Below are 9 films with (001) faces with their ionisation energy, electron affinity, band gap and surface energy. All values were calculated with LDA in GPAW.

\begin{tabular}{lrrrrrr}
\hline
crystal & crystal structure & film & ionisation energy (eV) & electron affinity (eV) & band gap (eV) & surface energy (J/m²) \\
\hline
BaCO3(001) & Pnma & 8.9 Å & 4.4 & 0.754 & 3.6 & 0.65 \\
NaF(001) & rock salt & 9.0 Å & 7.2 & 1.239 & 5.9 & 0.39 \\
LiBeAs(001) & P4/nmm & 6.1 Å & 3.5 & 2.270 & 1.2 & 0.41 \\
Na4Br2O(001) & I4/mmm & 14.5 Å & 4.5 & 2.343 & 2.2 & 0.22 \\
SrS(001) & rock salt & 8.9 Å & 4.7 & 2.414 & 2.3 & 0.51 \\
HfO2(001) & rutile & 6.4 Å & 6.8 & 2.558 & 4.2 & 1.93 \\
ScTaO4(001) & P2/c & 10.1 Å & 7.0 & 3.773 & 3.2 & 1.66 \\
SiO2(001) & P4\_12\_12 & 10.3 Å & 8.2 & 4.438 & 3.7 & 2.24 \\
Ta2O5(001) & C2/m & 10.3 Å & 6.6 & 4.589 & 2.0 & 1.13 \\
\hline
\end{tabular}

NaF(001) has the largest band gap in the table, at 5.9 eV, and LiBeAs(001) the smallest, at 1.2 eV. If you compare two crystals, the one with the higher ionisation energy usually has the larger band gap as well. The trend breaks down for Ta2O5(001) and BaCO3(001). Although Ta2O5(001) has the higher ionisation energy of the two (6.6 eV and 4.4 eV), its band gap is smaller than that of BaCO3(001) (2.0 eV and 3.6 eV).